### Fermi velocity and density of states near the Fermi level for crystals that contain platinum: calculated values

Here we have 12 crystals that contain platinum. Their Fermi velocity and density of states near the Fermi level were computed with SCAN, using VASP. The crystal structures had been relaxed beforehand, using PBEsol. Unlike the other columns, the mean atomic mass needs no calculation, since the formula fixes it.

```json
[
  {"crystal": "PtIr", "structure": "P-3m1", "mean Fermi velocity (×10⁵ m/s)": 4.4, "mean atomic mass (u)": 193.7, "DOS within 0.2 eV of the Fermi level (states/eV per atom)": 1.167},
  {"crystal": "InCdPtPb", "structure": "F-43m", "mean Fermi velocity (×10⁵ m/s)": 9.7, "mean atomic mass (u)": 157.4, "DOS within 0.2 eV of the Fermi level (states/eV per atom)": 0.504},
  {"crystal": "CdAuPdPt", "structure": "P2/m", "mean Fermi velocity (×10⁵ m/s)": 6.1, "mean atomic mass (u)": 152.7, "DOS within 0.2 eV of the Fermi level (states/eV per atom)": 0.468},
  {"crystal": "PtTeSe", "structure": "P3m1", "mean Fermi velocity (×10⁵ m/s)": 5.3, "mean atomic mass (u)": 133.9, "DOS within 0.2 eV of the Fermi level (states/eV per atom)": 0.279},
  {"crystal": "FeNiPt2", "structure": "P2/m", "mean Fermi velocity (×10⁵ m/s)": 4.7, "mean atomic mass (u)": 126.2, "DOS within 0.2 eV of the Fermi level (states/eV per atom)": 0.629},
  {"crystal": "FePt", "structure": "WC type", "mean Fermi velocity (×10⁵ m/s)": 4.0, "mean atomic mass (u)": 125.5, "DOS within 0.2 eV of the Fermi level (states/eV per atom)": 0.827},
  {"crystal": "Cu2Pt", "structure": "Immm", "mean Fermi velocity (×10⁵ m/s)": 6.6, "mean atomic mass (u)": 107.4, "DOS within 0.2 eV of the Fermi level (states/eV per atom)": 0.399},
  {"crystal": "CoCuPt", "structure": "P3m1", "mean Fermi velocity (×10⁵ m/s)": 4.2, "mean atomic mass (u)": 105.9, "DOS within 0.2 eV of the Fermi level (states/eV per atom)": 0.767},
  {"crystal": "AlCuAgPt", "structure": "Pmmm", "mean Fermi velocity (×10⁵ m/s)": 7.6, "mean atomic mass (u)": 98.4, "DOS within 0.2 eV of the Fermi level (states/eV per atom)": 0.339},
  {"crystal": "Fe2NiPt", "structure": "Pmmm", "mean Fermi velocity (×10⁵ m/s)": 4.7, "mean atomic mass (u)": 91.4, "DOS within 0.2 eV of the Fermi level (states/eV per atom)": 0.589},
  {"crystal": "Ti2ZnPt", "structure": "P4/mmm", "mean Fermi velocity (×10⁵ m/s)": 3.1, "mean atomic mass (u)": 89.0, "DOS within 0.2 eV of the Fermi level (states/eV per atom)": 0.898},
  {"crystal": "Al2PtRh", "structure": "P4/mmm", "mean Fermi velocity (×10⁵ m/s)": 6.4, "mean atomic mass (u)": 88.0, "DOS within 0.2 eV of the Fermi level (states/eV per atom)": 0.388}
]
```

- Looking at the Fermi velocity, InCdPtPb sits at the top with 9.7 ×10⁵ m/s, while Ti2ZnPt is at the bottom with 3.1 ×10⁵ m/s.
- There is a clear tendency in the table for a higher density of states near the Fermi level to come with a lower Fermi velocity.
- The tendency does not hold for InCdPtPb and PtTeSe. The density of states near the Fermi level is 0.504 states/eV per atom for InCdPtPb and 0.279 states/eV per atom for PtTeSe, while the Fermi velocity is 9.7 ×10⁵ m/s and 5.3 ×10⁵ m/s respectively, so the Fermi velocity of InCdPtPb is higher.